### Crystals that contain phosphorus: band gap, Young's modulus and density

In this exercise we look at 11 crystals that contain phosphorus. Their band gap, Young's modulus and density were calculated with PBE+D3(BJ), using VASP 6.6.1, and are listed in the table.

\begin{tabular}{lrrrr}
\hline
crystal & structure & band gap (eV) & Young's modulus (GPa) & density (g/cm³) \\
\hline
WMoP2Cl2 & P-6m2 & 0.000 & 83.19 & 6.709 \\
AsP & R3m & 0.000 & 115.85 & 4.815 \\
InP & wurtzite & 0.681 & 80.18 & 4.731 \\
InP & R-3m & 0.592 & 78.06 & 4.707 \\
CuAsPCl & P3m1 & 0.284 & 49.14 & 4.671 \\
TaPF8 & Cmmm & 2.487 & 16.65 & 3.870 \\
AlPTe2S2 & C2 & 0.475 & 18.06 & 3.670 \\
AlGa2B3P3N3 & P-62m & 0.234 & 115.36 & 3.161 \\
B2PN & Cm & 0.000 & 279.73 & 2.892 \\
Al2GaB3P3N3 & P-62m & 0.187 & 118.62 & 2.809 \\
B2PN & C2/m & 0.354 & 156.83 & 2.305 \\
\hline
\end{tabular}

For the Young's modulus, the extremes are B2PN (Cm) at 279.73 GPa and TaPF8 at 16.65 GPa. In most cases, a crystal with a larger band gap has a lower Young's modulus.

The tendency does not hold for B2PN (C2/m) and WMoP2Cl2: B2PN (C2/m) has the larger band gap, 0.354 eV against 0.000 eV, but a higher Young's modulus, 156.83 GPa against 83.19 GPa. Averaged over the 4 crystals that contain boron, the Young's modulus is 167.64 GPa, compared with 63.02 GPa for the rest.